Maximum atomic spin moment and gap between filled and empty levels for a set of point defects in crystals that contain indium

This table contains maximum atomic spin moment and gap between filled and empty levels of 6 point defects in crystals that contain indium. The values come from LDA calculations run in CP2K 2026.2. Relaxation of the structures had been done separately with r2SCAN.

```
crystal    crystal structure                                                       defect  max. spin moment of an atom (μB)  gap between filled and empty levels (eV)
ScAl2InO6                 R3                   Al vacancy (site 1 of 2), cell of 39 atoms                              0.53                                     0.115
In2SbAs                 P3m1  Sb-on-In antisite (next to 1 As and 3 Sb), cell of 36 atoms                              0.00                                     0.000
In2S3                   R-3c                                   Ti-doped, cell of 40 atoms                              0.76                                     0.000
Al2InN3                 P3m1                                   Cd-doped, cell of 36 atoms                              0.45                                     0.000
AlInO3                   R-3                                    N-doped, cell of 40 atoms                              0.80                                     0.493
Al5InN6                   R3                   Al vacancy (site 2 of 3), cell of 23 atoms                              0.82                                     0.144
```

Where the maximum atomic spin moment is larger, the gap between filled and empty levels is usually larger too. Ti-doped In2S3 and the Al vacancy in ScAl2InO6 do not follow this tendency. Ti-doped In2S3 has the larger maximum atomic spin moment (0.76 μB against 0.53 μB), but its gap between filled and empty levels is smaller (0.000 eV against 0.115 eV).